**Calculated distance to the site's neighbours and change in volume per atom across point defects in crystals that contain oxygen**

For 13 point defects in crystals that contain oxygen, the table reports distance to the site's neighbours and change in volume per atom. All entries come from PBEsol calculations run in the unnamed code.

```
crystal   crystal structure                                                               defect  mean distance to neighbours (Å)  change in volume (%)
Ba2CoO4                Pnma                                           Fe-doped, cell of 28 atoms                             1.76                  −0.4
WO3                  P6/mmm                                                             11.1% Cu                             1.91                  −0.1
Ta2O5                  Pmmn                                                               25% Rh                             1.95                  −2.2
MnSnO3                  R3c                                           Ga-doped, cell of 40 atoms                             2.05                  −2.1
Ti2O3                  R-3c                                           Hf-doped, cell of 40 atoms                             2.09                   1.5
MgZnO2                 R-3m  N-doped, −1.5% biaxial strain in the (0001) plane, cell of 52 atoms                             2.10                   0.2
MgAlInO4                R3m                                           Hg-doped, cell of 28 atoms                             2.14                   4.3
HfTi2WO8               Cmm2                                           In-doped, cell of 24 atoms                             2.16                   2.8
MgSiO3                 Pnma                                            S-doped, cell of 40 atoms                             2.19                   4.4
BaTiO3                 Amm2                                                             8.33% Cd                             2.22                   2.1
ZnGa2O4              spinel                                            P-doped, cell of 28 atoms                             2.28                   4.8
Si2N2O               Cmc2_1                                                               25% Sb                             2.47                   5.2
Sc2SeO2              I4/mmm                                           Cl-doped, cell of 25 atoms                             3.31                  −0.2
```

Distance to the site's neighbours and change in volume per atom tend to rise together here: where the distance to the site's neighbours is larger, the change in volume per atom is usually larger too. Cl-doped Sc2SeO2 and Hg-doped MgAlInO4 run against this tendency: Cl-doped Sc2SeO2 has the larger distance to the site's neighbours of the two (3.31 Å against 2.14 Å), yet its change in volume per atom is smaller (−0.2 % against 4.3 %).